**Crystals of four elements: calculated band gaps**

The following table gives the band gaps for 9 crystals of four elements. These values come from SCAN calculations carried out in GPAW. Structural relaxation had been carried out with HSE06 before the present calculations. No calculation enters the mean atomic mass, which is fixed by the chemical formula.

```
crystal     structure  band gap (eV)  mean atomic mass (u)
Hf2SiGeO8       I-4m2          5.705                 48.81
Hf2SiGeO8        P2/c          5.660                 48.81
LuScV2O8        I-4m2          3.248                 37.48
AlGaAg2O4       P-3m1          1.416                 47.06
Nb2Co2SiGe      P-4m2          1.245                 67.40
ZnIn2SnP4       I-42m          1.003                 67.20
Ba4BiPO          I4mm          0.772                115.04
Ba4BiPSe         I4mm          0.552                124.03
ZnIn2SnP4        Amm2          0.148                 67.20
```

The band gap mostly decreases as the mean atomic mass increases. Compared with LuScV2O8, Hf2SiGeO8 (I-4m2) has a higher mean atomic mass (48.81 u against 37.48 u) but a larger band gap (5.705 eV against 3.248 eV), contrary to the trend. The 3 crystals that contain germanium have a mean band gap of 4.203 eV, compared with 1.190 eV for the others.